This entry collects calculated values of the work function, surface energy and density of states near the Fermi level for 9 films with (110) faces. All calculations were carried out in ABINIT at the PBEsol level.

| crystal | crystal structure | film | work function (eV) | surface energy (J/m²) | DOS within 0.2 eV of the Fermi level (states/eV per atom) |
|---|---|---|---|---|---|
| Ta(110) | bcc | 13.9 Å | 4.83 | 2.6 | 1.24 |
| MnFe(110) | CsCl type | 5.9 Å | 5.03 | 3.2 | 1.54 |
| Ti(110) | fcc | 18.6 Å | 3.41 | 2.0 | 1.63 |
| LiAl(110) | Fd-3m | 8.9 Å | 4.12 | 0.8 | 0.31 |
| Ti2AlMo(110) | Heusler | 6.7 Å | 4.56 | 2.3 | 1.11 |
| ZnNi(110) | P4/mmm | 9.4 Å | 4.60 | 1.9 | 0.38 |
| Li2ScAg2(110) | C2/m | 3.5 Å | 2.83 | 1.0 | 0.78 |
| Li(110) | bcc | 7.3 Å | 3.35 | 0.5 | 0.52 |
| TiAlRu2(110) | Heusler | 4.3 Å | 4.70 | 2.6 | 1.12 |

Taken as a whole, the data suggest that a higher surface energy is usually accompanied by a higher density of states near the Fermi level. An exception is TiAlRu2(110) compared with Ti(110): its surface energy is higher, 2.6 J/m² against 2.0 J/m², yet its density of states near the Fermi level, 1.12 states/eV per atom, is lower than the 1.63 states/eV per atom of Ti(110). Averaged over the 3 crystals that contain lithium, the density of states near the Fermi level is 0.54 states/eV per atom. For the others it is 1.17 states/eV per atom. Of all entries, the density of states near the Fermi level is highest for Ti(110) and lowest for LiAl(110), the values being 1.63 states/eV per atom and 0.31 states/eV per atom respectively.